# Formation energy and volume per atom of crystals that contain tungsten

r2SCAN+D3(BJ) calculations performed in GPAW provide the formation energy and volume per atom of the 10 crystals that contain tungsten collected here. The mean atomic mass listed in the table is obtained from the formula and does not depend on the calculations.

```
crystal	structure	formation energy (eV/atom)	mean atomic mass (u)	volume per atom (Å³)
TiW3SeS7	P3m1	-1.0551	75.2	18.45
WMoSeS3	P3m1	-0.9395	75.8	18.49
WMoSe2S2	P3m1	-0.8656	83.6	19.10
W4TeSe3S4	Pm	-0.7331	102.3	19.76
HfWTe2Se2	P-6m2	-0.5617	129.2	24.76
WTeS	R3m	-0.4974	114.5	21.28
WMoTe2Se2	Pmn2_1	-0.3873	115.5	23.20
W2Sn2Te3S5	P3m1	-0.3262	95.7	22.67
W4Te5Se3	Pm	-0.2516	134.2	24.01
WAsBr	P6_3mc	-0.1091	112.9	20.83
```

A higher mean atomic mass is, for most entries, accompanied by a larger volume per atom. Compared with W2Sn2Te3S5, WAsBr combines a higher mean atomic mass (112.9 u versus 95.7 u) with a smaller volume per atom (20.83 Å³ versus 22.67 Å³), contrary to the tendency stated above. The largest volume per atom in the table belongs to HfWTe2Se2 (24.76 Å³), the smallest volume per atom to TiW3SeS7 (18.45 Å³).